## Crystals that contain arsenic: band gaps

For 15 crystals that contain arsenic, the table gives the band gaps. These are calculated values, obtained with SCAN in VASP 6.6.1. The atomic positions and cell shapes come from an earlier relaxation with PBE. Note the difference in origin: the mean atomic mass follows from the formula, while the other values were calculated.

| crystal | band gap (eV) | mean atomic mass (u) |
|---|---|---|
| SrAg4As2 (R-3m) | 0.00 | 96 |
| Ta5As4 (I4/m) | 0.00 | 134 |
| BaSrAs (I4/mmm) | 0.00 | 100 |
| In4As2PN (Cm) | 0.00 | 82 |
| In4SbAsP2 (Pmm2) | 0.00 | 90 |
| In2AsN (P-4m2) | 0.00 | 80 |
| BaHfBiAs (R3m) | 0.00 | 150 |
| Al3Ga2Sb4As (R3m) | 0.19 | 78 |
| AlInSbAs (Pmm2) | 0.20 | 85 |
| BeSnAs2 (R3m) | 0.22 | 69 |
| Y2ScAsN4 (Pmm2) | 0.34 | 44 |
| ScInAsN (P3m1) | 0.37 | 62 |
| Al3Ga4As7 (R3m) | 0.83 | 63 |
| Al2InAs2P (Imm2) | 1.73 | 58 |
| Al3AsP2 (P3m1) | 1.87 | 36 |

Crystals with a higher mean atomic mass mostly have a smaller band gap. AlInSbAs and In2AsN go against this. Although AlInSbAs has the higher mean atomic mass of the two (85 u and 80 u), its band gap of 0.20 eV is larger than the 0.00 eV of In2AsN. Averaged over the 5 crystals that contain aluminium, the band gap is 0.96 eV, compared with 0.09 eV for the remaining crystals.

These calculations say nothing about whether each crystal can be made. Several are known only on paper.